Using PBE+rVV10L in VASP 6.6.1, density of states near the Fermi level and work function were calculated for 17 films that contain titanium, and the table gives the results. All structures come from an earlier relaxation with PBE, a different method.

| crystal | crystal structure | film | DOS within 0.2 eV of the Fermi level (states/eV per atom) | work function (eV) |
|---|---|---|---|---|
| TiMoSi2(100) | – | 8 Å, Ti at the surface | 0.738 | 4.38 |
| TiMo(100) | Cmmm | 7.9 Å | 1.290 | 3.77 |
| HfTiN(100) | Pmn2_1 | 6.3 Å | 1.014 | 3.33 |
| TiTaMo2Si4(100) | – | 8 Å, Ta at the surface | 0.599 | 4.55 |
| TiS(10-10) | NiAs type | 8.5 Å | 1.216 | 3.97 |
| TiN(001) | rock salt | 17.0 Å | 0.433 | 3.06 |
| TiAg2(0001) | – | 14 Å, Ti at the surface | 0.878 | 4.50 |
| TiAl4(001) | – | 10 Å, Al at the surface | 0.647 | 3.85 |
| Ti2N(100) | rutile | 19.8 Å | 0.739 | 3.42 |
| TiGa3(100) | I4/mmm | 7.6 Å | 0.775 | 4.42 |
| HfTiMo2Si4(100) | – | 8 Å, Hf at the surface | 0.616 | 4.10 |
| Zr2Ti3N5(110) | – | 8 Å, Zr at the surface | 0.560 | 3.45 |
| Ti3Ta2N5(110) | – | 8 Å, Ta at the surface | 0.579 | 4.19 |
| ZrTiMo2Si4(100) | – | 8 Å, Zr at the surface | 0.628 | 3.92 |
| TiSi2(001) | Fddd | 8.6 Å | 0.773 | 3.77 |
| TiVSi3Ge(100) | C2 | 8.3 Å | 0.652 | 4.37 |
| TiAl3Ni(001) | – | 10 Å, Ni at the surface | 0.829 | 4.67 |

Of the crystals in the table, TiMo(100) has the highest density of states near the Fermi level, 1.290 states/eV per atom, and TiN(001) the lowest density of states near the Fermi level, 0.433 states/eV per atom. The density of states near the Fermi level does not follow the work function in any clear way across these crystals. With a work function of 3.97 eV and 3.92 eV, TiS(10-10) and ZrTiMo2Si4(100) are close, but their density of states near the Fermi level differs clearly, 1.216 states/eV per atom against 0.628 states/eV per atom.